Band gap and maximum atomic spin moment of crystals of space group R-3m that contain oxygen

6 crystals of space group R-3m that contain oxygen were calculated with SCAN in VASP. The table gives their band gap and maximum atomic spin moment. Structures were relaxed beforehand with r2SCAN. Mean atomic mass comes from the formula, not from the calculations.

| crystal | mean atomic mass (u) | band gap (eV) | max. spin moment of an atom (μB) |
|---|---|---|---|
| Li3Fe3PdO8 | 28.2 | 0.7 | 4.13 |
| Ca3Mn2O8 | 27.5 | 1.7 | 1.61 |
| Ba3Mn2O8 | 50.0 | 1.9 | 1.60 |
| Li3PdOs3O8 | 55.1 | 0.0 | 1.11 |
| BaNi4O8 | 38.5 | 0.0 | 1.50 |
| Sr3Mn2O8 | 38.5 | 1.8 | 1.61 |

As a rule, the entries with larger maximum atomic spin moments show lower mean atomic masses. The trend breaks for Li3Fe3PdO8 and Ca3Mn2O8. Although the maximum atomic spin moment of Li3Fe3PdO8 is larger, at 4.13 μB against 1.61 μB, its mean atomic mass of 28.2 u is higher than the 27.5 u of Ca3Mn2O8. The maximum atomic spin moment is largest for Li3Fe3PdO8 at 4.13 μB and smallest for Li3PdOs3O8 at 1.11 μB.